### A table of formation energy, bulk modulus and refractive index for crystals that contain chlorine

The table below gives the formation energy, bulk modulus and refractive index for 6 crystals that contain chlorine. All numbers come from LDA calculations run in the unnamed plane-wave code.

| crystal | formation energy (eV/atom) | bulk modulus (GPa) | long-wavelength refractive index |
|---|---|---|---|
| Sr4ICl7 (Pm) | -2.662 | 45.69 | 1.9 |
| Ba4ICl7 (Pm) | -2.743 | 40.59 | 1.9 |
| Ba4I5Cl3 (Pm) | -2.429 | 30.56 | 2.1 |
| Ba4I7Cl (Pm) | -2.279 | 28.88 | 2.2 |
| Pb4ICl7 (Pm) | -1.284 | 33.71 | 2.5 |
| ZrPCl (P3m1) | -1.242 | 33.99 | 3.3 |

In most cases, a higher refractive index goes with a higher formation energy.